Below are 6 crystals of two elements. The volume per atom and density in the table come from WC calculations run in SIESTA. The mean atomic mass is given by the composition, so it does not come out of the calculations.

```
crystal             volume per atom (Å³)  density (g/cm³)  mean atomic mass (u)
HgTe (zinc blende)                 35.41             7.70                 164.1
CdS (rock salt)                    19.54             6.14                  72.2
Ti2O (CdI2 type)                   11.81             5.24                  37.2
SrO (rock salt)                    16.90             5.09                  51.8
TiS (WC type)                      13.55             4.90                  40.0
ZnS (P6_3mc)                       19.76             4.09                  48.7
```

The extremes of the volume per atom are HgTe at 35.41 Å³ and Ti2O at 11.81 Å³. There is a tendency for the volume per atom to be larger where the mean atomic mass is higher. An exception to this is CdS compared with ZnS. Its mean atomic mass is higher (72.2 u against 48.7 u), and still its volume per atom (19.54 Å³) is smaller than that of ZnS (19.76 Å³).